For 13 crystals that contain copper I ran PBE+D3 calculations in CP2K 2026.2. The table gives the resulting volume per atom, density of states near the Fermi level and Fermi velocity.

| crystal | structure | volume per atom (Å³) | DOS within 0.2 eV of the Fermi level (states/eV per atom) | mean Fermi velocity (×10⁵ m/s) |
|---|---|---|---|---|
| ZnCu | CsCl type | 12.4 | 0.24 | 13.583 |
| LiCu | R-3m | 11.8 | 0.33 | 8.915 |
| MgCuPBr | P4/mmm | 18.8 | 0.58 | 4.368 |
| MgCuPI | P4/mmm | 21.0 | 0.58 | 4.561 |
| AlCuTe2 | Amm2 | 25.0 | 0.25 | 8.805 |
| CuBiS2 | Amm2 | 20.1 | 0.25 | 4.374 |
| MgCuPCl | P4/mmm | 17.6 | 0.65 | 3.923 |
| CuBi | NiAs type | 21.5 | 0.41 | 8.684 |
| CuPS2 | Amm2 | 15.7 | 0.32 | 5.052 |
| Cu2SeBr | R3m | 21.6 | 0.54 | 3.722 |
| AlCuAsI | R3m | 23.7 | 0.38 | 6.513 |
| Cu2IN | C2 | 20.1 | 0.72 | 3.231 |
| AlCuAsBr | R3m | 21.6 | 0.45 | 5.568 |

AlCuTe2 has the largest volume per atom in the table, 25.0 Å³. LiCu has the smallest, 11.8 Å³. The volume per atom and the density of states near the Fermi level show no clear connection here.

Calculations of this kind do not show whether all of these crystals can be made. Some exist only on paper.